Crystals that contain antimony and their calculated Fermi velocity and density of states near the Fermi level

Listed below are the calculated Fermi velocity and density of states near the Fermi level of 13 crystals that contain antimony. The calculations were done with PBE in GPAW 26.7.0. The crystal structures used here had been relaxed beforehand with PBEsol. The mean atomic mass is given for reference. It depends only on the formula and was not computed.

```
crystal   structure  mean atomic mass (u)  mean Fermi velocity (×10⁵ m/s)  DOS within 0.2 eV of the Fermi level (states/eV per atom)
GaAlSb2        R-3m                  85.1                             9.2                                                       0.52
PdSnSb2         R3m                 117.2                             7.1                                                       0.40
AlInSbP        Pmm2                  73.6                             9.4                                                       0.37
GaSbPN         P3m1                  59.1                            11.5                                                       0.27
AgAu2Sb       P-6m2                 155.9                             8.4                                                       0.44
GaInSbN        Pmm2                  80.1                             7.6                                                       0.28
GaSb           R-3m                  95.7                            12.9                                                       0.51
InAuSb2        P3m1                 138.8                             6.5                                                       0.53
Ga2SbN         P3m1                  68.8                             5.7                                                       0.38
In2SbCl        R-3m                  96.7                             5.1                                                       0.47
AgSbTe2        R-3m                 121.2                             7.0                                                       0.26
GaInSbAs       C2/m                  95.3                            10.5                                                       0.37
GaSbAsN        Pmm2                  70.1                             5.7                                                       0.24
```

At the two ends of the range in Fermi velocity are GaSb, with 12.9 ×10⁵ m/s, and In2SbCl, with 5.1 ×10⁵ m/s. Knowing the Fermi velocity of a crystal in this set tells one little about its mean atomic mass.

Not all of these crystals are necessarily possible to make. Calculations like these cannot settle that, and some are known only on paper.